### Numerical results for crystals of four elements: maximum atomic spin moments

For 19 crystals of four elements, the maximum atomic spin moments were calculated with PBEsol, using CP2K, and are listed below. All calculations start from structures relaxed earlier with r2SCAN. Unlike the other columns, the mean atomic mass comes directly from the formula.

| crystal | structure | max. spin moment of an atom (μB) | mean atomic mass (u) |
|---|---|---|---|
| Sr2NbFeO6 | P4/mmm | 3.6 | 42.0 |
| Ca2IrSnO6 | P4/mmm | 0.0 | 48.7 |
| Hf2NbVO8 | I-4 | 2.0 | 52.4 |
| KHf2FeO6 | Amm2 | 4.1 | 54.8 |
| CrWPO | P4/nmm | 3.3 | 70.7 |
| CoNi2Ir3Si3 | P3m1 | 1.1 | 93.0 |
| LiHf2FeO6 | Amm2 | 4.1 | 51.6 |
| Ba2HfRuO6 | Fm-3m | 1.4 | 65.0 |
| BaMnSbF | P4/nmm | 4.3 | 83.3 |
| Sr2NiSeO6 | I4/m | 1.6 | 40.9 |
| TaIr2MoSi2 | Pmn2_1 | 0.0 | 119.6 |
| Sr2HfRuO6 | C2/m | 1.4 | 55.1 |
| NaHf2FeO6 | Amm2 | 4.1 | 53.2 |
| Ta2NbVSe8 | P-1 | 2.4 | 94.8 |
| SrCrInO4 | I4mm | 2.8 | 45.5 |
| ScRuBi2O6 | P4/mmm | 0.0 | 66.0 |
| HfTi2VO8 | Pm | 1.1 | 37.8 |
| Sr2TaRuO6 | P4/mmm | 0.7 | 55.3 |
| Ti2NbVO8 | C222 | 1.8 | 30.6 |

Ordering the crystals by mean atomic mass gives no recognisable order in the maximum atomic spin moment. Splitting the table gives 4 crystals that contain iron, with a mean maximum atomic spin moment of 4.0 μB. The other crystals average 1.6 μB. A similar mean atomic mass does not imply a similar maximum atomic spin moment: KHf2FeO6 has 54.8 u and 4.1 μB, Sr2TaRuO6 has 55.3 u and 0.7 μB.